For 13 crystals that contain niobium, the c-axis Drude plasma energy, maximum zone-centre phonon frequency without LO shift and minimum optical phonon frequency were calculated with the unnamed code at the r2SCAN level and are given in the table. The column of mean atomic mass is derived from the formula of each crystal rather than calculated.

| crystal | mean atomic mass (u) | c-axis Drude plasma energy (eV) | max. phonon at Γ, no LO shift (cm⁻¹) | min. optical phonon at Γ (cm⁻¹) |
|---|---|---|---|---|
| NbP (WC type) | 62 | 2.63 | 366.16 | 312.52 |
| TiNbAl2 (I-4m2) | 49 | 4.53 | 359.44 | 178.48 |
| NbN (NiAs type) | 53 | 3.46 | 664.26 | 175.12 |
| NbW2 (CdI2 type) | 154 | 7.49 | 239.58 | 157.75 |
| Nb2W3 (R-3m) | 147 | 5.96 | 248.11 | 154.27 |
| TaNb2 (I4/mmm) | 122 | 7.61 | 192.87 | 148.88 |
| TaNbW2 (P4/mmm) | 160 | 8.07 | 240.24 | 143.37 |
| Ta2NbC3 (I4/mmm) | 82 | 4.35 | 641.68 | 137.02 |
| ZrNbN (P3m1) | 66 | 3.51 | 506.21 | 136.09 |
| Ta2Nb3 (R-3m) | 128 | 6.71 | 189.56 | 109.43 |
| Ta2Nb (CdI2 type) | 152 | 6.95 | 166.09 | 99.70 |
| TaNb3 (P4/mmm) | 115 | 8.67 | 212.72 | 99.64 |
| NbRuN2 (P-6m2) | 55 | 4.98 | 539.30 | −202.69 |

The c-axis Drude plasma energy is highest for TaNb3 (8.67 eV) and lowest for NbP (2.63 eV). A higher maximum zone-centre phonon frequency without LO shift usually goes together with a lower c-axis Drude plasma energy in this table. This does not hold for TaNbW2 and Ta2Nb3: TaNbW2 has the higher maximum zone-centre phonon frequency without LO shift of the two, 240.24 cm⁻¹ compared with 189.56 cm⁻¹, while its c-axis Drude plasma energy of 8.07 eV is higher than the 6.71 eV of Ta2Nb3. Negative entries in the phonon table represent imaginary frequencies, which show that the structure is not stable in the form given.